**Computed minimum direct gap and mean nearest-neighbour distance of crystals that contain palladium**

I ran RPBE calculations in SIESTA for 6 crystals that contain palladium, and the table gives their minimum direct gap and mean nearest-neighbour distance.

| crystal | minimum direct gap (eV) | mean nearest-neighbour distance (Å) |
|---|---|---|
| LiPdClO6 (P312) | 1.236 | 1.838 |
| PdPtF8 (C2) | 0.581 | 1.944 |
| CaPdF6 (R-3) | 1.899 | 2.002 |
| CaPdCl6 (R-3) | 1.023 | 2.436 |
| Li2PdO2 (Immm) | 1.608 | 2.006 |
| CaPdBr6 (R-3) | 0.606 | 2.604 |

I see no clear connection between the mean nearest-neighbour distance and the minimum direct gap of these crystals.